Calculated with PBE in CP2K 2026.2, the densities of states near the Fermi level of 18 crystals that contain palladium are set out below. The mean atomic mass requires no calculation, being determined by the formula.

```
crystal     structure  DOS within 0.2 eV of the Fermi level (states/eV per atom)  mean atomic mass (u)
CoPdSi4          R-3m                                                       0.19                    46
Al2AgPd       Heusler                                                       0.21                    67
PdSi           P4/nmm                                                       0.25                    67
NiPdIr2Si4         Pm                                                       0.26                    83
Al2AgPdSn2      P-6m2                                                       0.33                    84
Al2Cd3Pd3        Pmm2                                                       0.33                    89
Cu6PdSn        P4/mmm                                                       0.34                    76
PdSn4            Ccce                                                       0.35                   116
Pd4SiSn3           R3                                                       0.43                   101
LiPd2Ge       Heusler                                                       0.47                    73
YGa2Pd           Cmmm                                                       0.52                    84
SrZrPd4Si4       P4mm                                                       0.53                    72
PdSe        rock salt                                                       0.59                    93
Co3PdGe4         C2/m                                                       0.68                    72
Ti3Pd5         P4/mmm                                                       0.70                    84
MnPd             R-3m                                                       0.70                    81
ZrTiPdSi3        Amm2                                                       0.71                    55
PdSe         wurtzite                                                       0.92                    93
```

The density of states near the Fermi level ranges from 0.19 states/eV per atom for CoPdSi4 to 0.92 states/eV per atom for PdSe (wurtzite). No clear pattern links the density of states near the Fermi level to the mean atomic mass in these data. Taking the 3 crystals that contain aluminium separately gives a mean density of states near the Fermi level of 0.29 states/eV per atom, while the remaining crystals average 0.51 states/eV per atom.